**Table of electron affinity and minimum direct gap: films with (110) faces**

We calculated the electron affinity and minimum direct gap of 19 films with (110) faces with LDA, using CP2K 2026.2. The results are collected in the table. The calculations used structures that had first been relaxed with PBEsol.

| crystal | crystal structure | film | electron affinity (eV) | minimum direct gap (eV) |
|---|---|---|---|---|
| NaAgCl2(110) | P4/mmm | 5.5 Å | 4.1 | 2.45 |
| Pb3SeS2(110) | I4/mmm | 11.9 Å | 3.7 | 0.96 |
| Sc2GaInN4(110) | P4/mmm | 4.5 Å | 4.2 | 0.33 |
| Al7Sb2As5(110) | – | 14 Å, Sb at the surface | 4.6 | 1.03 |
| ZnS(110) | zinc blende | 13.3 Å | 3.8 | 2.21 |
| Sc3Ga2N5(110) | I4/mmm | 4.4 Å | 3.7 | 0.48 |
| Si(110) | Ia-3 | 4.7 Å, H-capped | 3.0 | 2.13 |
| YScN2(110) | P4/mmm | 4.7 Å | 2.9 | 0.24 |
| Sc2InN3(110) | I4/mmm | 4.5 Å | 3.4 | 1.00 |
| Pb2TeSe(110) | Pmc2_1 | 12.9 Å | 4.2 | 0.62 |
| CdF2(110) | fluorite | 21.0 Å | 5.2 | 2.77 |
| Sc3AlInN5(110) | I4mm | 6.7 Å | 3.3 | 0.96 |
| InCuTe2(110) | I-42d | 4.4 Å | 4.1 | 0.99 |
| Cs2InAgF6(110) | Fm-3m | 9.6 Å | 4.4 | 1.91 |
| SiGe(110) | zinc blende | 21.5 Å, H-capped | 3.5 | 0.79 |
| KF(110) | rock salt | 9.4 Å | 1.1 | 4.78 |
| InCuSe2(110) | I-42d | 12.2 Å | 4.7 | 0.40 |
| GaB3P4C8(110) | – | 11 Å, Ga at the surface | 4.8 | 0.94 |
| KTi2AlO6(110) | Amm2 | 4.3 Å | 3.4 | 3.16 |

No crystal in the table exceeds the minimum direct gap of KF(110), which is 4.78 eV, and none falls below that of YScN2(110), which is 0.24 eV. We see no clear connection between the minimum direct gap and the electron affinity of these crystals. The mean minimum direct gap is 3.15 eV for the 3 crystals that contain fluorine and 1.17 eV for all others.